For 8 crystals of space group I-42m that contain sulfur we calculated the lattice parameter a, maximum zone-centre phonon frequency without LO shift, elastic constant C12 and elastic constant C13 with PET-MAD-S 1.6 in UPET 0.3.1, and the table collects the results.

```
crystal    a (Å)  max. phonon at Γ, no LO shift (cm⁻¹)  C12 (GPa)  C13 (GPa)
BeAg2PbS4  5.372                                 569.2      53.44      49.02
CdAg2SiS4  5.531                                 493.5      54.05      51.36
BeAg2SnS4  5.245                                 560.2      55.17      48.45
BeAg2GeS4  5.062                                 561.9      56.76      51.25
Cu2HgSbS4  5.601                                 275.7      58.52      58.60
Cu2AgSbS4  5.590                                 326.6      61.22      59.08
Zn2AlCuS4  5.354                                 421.9      62.52      63.90
HfBeAg2S4  5.374                                 488.1      63.62      55.92
```

The elastic constant C13 and the maximum zone-centre phonon frequency without LO shift mostly pull in opposite directions here. Where the elastic constant C13 is higher, the maximum zone-centre phonon frequency without LO shift is usually lower. Not every pair fits. For Zn2AlCuS4 the elastic constant C13 is 63.90 GPa and for Cu2HgSbS4 it is 58.60 GPa, so Zn2AlCuS4 is ahead there. Its maximum zone-centre phonon frequency without LO shift, however, is higher: 421.9 cm⁻¹ for Zn2AlCuS4, 275.7 cm⁻¹ for Cu2HgSbS4. If you replace one element by the one below it in the same group, you might expect a steady trend in maximum zone-centre phonon frequency without LO shift, but BeAg2GeS4 561.9 cm⁻¹, BeAg2SnS4 560.2 cm⁻¹, BeAg2PbS4 569.2 cm⁻¹ shows none. A quick split helps here: the 3 crystals that contain copper come to 341.4 cm⁻¹ in mean maximum zone-centre phonon frequency without LO shift, the others to 534.6 cm⁻¹. If you scan the maximum zone-centre phonon frequency without LO shift column, the top value belongs to BeAg2PbS4 with 569.2 cm⁻¹ and the bottom value to Cu2HgSbS4 with 275.7 cm⁻¹.